Table of effective hole masses for crystals that contain antimony

For 10 crystals that contain antimony, I computed the effective hole masses with VASP at the mBJ level, and the results are collected in the following table. The geometry of each crystal comes from a prior relaxation with PBE. The mean atomic mass in the table is not a result of the calculations but follows from the chemical formula.

```
crystal         structure  hole mass (mₑ)  mean atomic mass (u)
K2CuSb               Cmcm           2.014                  65.9
AlIn3Sb2P2             Cm           0.169                  84.6
Al2SbAs             P-4m2           0.255                  62.7
GaSb          zinc blende           0.076                  95.7
Al4SbAs3             Amm2           0.281                  56.8
SbF3                Fm-3m           1.022                  44.7
Al3InSb2P2             Cm           0.263                  62.7
AlSb          zinc blende           0.224                  74.4
PbSbAsO6             P312           0.727                  55.5
Al8Bi2Sb3As3         Fmm2           0.206                  76.5
```

Among these crystals, the effective hole mass reaches its maximum of 2.014 mₑ for K2CuSb and its minimum of 0.076 mₑ for GaSb. Crystals with a higher mean atomic mass mostly have a smaller effective hole mass. The tendency does not hold for K2CuSb and Al4SbAs3. The mean atomic mass is 65.9 u for K2CuSb and 56.8 u for Al4SbAs3, so it is higher for K2CuSb, whereas the effective hole mass of K2CuSb (2.014 mₑ) is larger than that of Al4SbAs3 (0.281 mₑ).